For 6 crystals of three elements I calculated the density of states near the Fermi level and transverse speed of sound with r2SCAN+D3(BJ)-ATM, using the unnamed code. The results are in the table below.

```
crystal  structure  DOS within 0.2 eV of the Fermi level (states/eV per atom)  transverse speed of sound (km/s)
TaNbN2       P-6m2                                                      0.165                              4.39
TiAl2Ag     P4/mmm                                                      0.483                              3.21
ZrHf3N4       Cmmm                                                      0.311                              3.67
Hf3TiN4       Cmmm                                                      0.372                              3.81
Hf3MoN4       Cmmm                                                      0.220                              3.65
LaGaAu    P6_3/mmc                                                      0.708                              2.02
```

Transverse speed of sound ranges from 2.02 km/s for LaGaAu up to 4.39 km/s for TaNbN2. Where the transverse speed of sound is higher, the density of states near the Fermi level is usually lower. One exception is Hf3TiN4: its transverse speed of sound is higher than that of Hf3MoN4 (3.81 km/s against 3.65 km/s), yet its density of states near the Fermi level is higher (0.372 states/eV per atom against 0.220 states/eV per atom).